Calculated effective electron mass and lattice parameter a for crystals of space group P-43m

I calculated the effective electron mass and lattice parameter a of 6 crystals of space group P-43m with revTPSS in VASP, and the results are in the table below.

| crystal | electron mass (mₑ) | a (Å) |
|---|---|---|
| VCu3S4 | 1.79 | 5.3686 |
| NbCu3S4 | 1.26 | 5.4743 |
| TaCu3S4 | 1.28 | 5.4814 |
| Nb4Co4Si3Ge | 0.23 | 5.5910 |
| Sc3BePS4 | 1.23 | 5.6076 |
| Sn3As4 | 0.19 | 5.7752 |

As a rule, a larger effective electron mass goes with a smaller lattice parameter a in this table, with some exceptions. This does not hold for TaCu3S4 and NbCu3S4. Although TaCu3S4 has a larger effective electron mass, 1.28 mₑ against 1.26 mₑ, its lattice parameter a of 5.4814 Å is larger than the 5.4743 Å of NbCu3S4.